We list 11 sheets that contain bromine in the table below. Each row shows the band gap and layer spacing of one crystal. These values were computed with LDA in CP2K 2026.2.

```
crystal                             form  band gap (eV)  layer spacing (Å)
CdBr2      parallel, Br over a deeper Br          2.952              6.076
ZrBrN                           2 layers          1.733              8.481
ZrAsBr              parallel, As over Br          1.237              6.671
Ag2IBr            turned 180°, I over Br          1.035              7.727
CrSBr                           2 layers          0.203              7.861
Ti2BrN2Cl                       2 layers          0.151              7.832
LaBr2                           2 layers          0.000              6.691
ZrTiBr2          turned 180°, Br over Ti          0.000              9.193
MoAsBr                          4 layers          0.000              6.430
Zn2PBr                          4 layers          0.000              6.659
Hg2PBr                          3 layers          0.000              7.164
```

Knowing the band gap of a crystal here says little about its layer spacing.